This section reports the minimum direct gaps of 6 crystals of space group R3. The values were computed at the TPSS level using VASP. The geometries used here come from an earlier relaxation with r2SCAN. Unlike the other columns, the mean atomic mass comes from the formula alone.

| crystal | minimum direct gap (eV) | mean atomic mass (u) |
|---|---|---|
| Li2ZrSeO6 | 2.87 | 28 |
| CsHgAs3O6 | 2.00 | 59 |
| Li2ZrTeO6 | 3.71 | 33 |
| AlCoBi2O6 | 1.17 | 60 |
| ScAlIn2O6 | 2.71 | 40 |
| Li2ZrSO6 | 3.46 | 23 |

A larger minimum direct gap usually goes together with a lower mean atomic mass in this table. Li2ZrTeO6 and Li2ZrSeO6 run against this tendency. Li2ZrTeO6 has the larger minimum direct gap (3.71 eV against 2.87 eV), yet its mean atomic mass is higher (33 u against 28 u). The minimum direct gap ranges from 1.17 eV for AlCoBi2O6 to 3.71 eV for Li2ZrTeO6.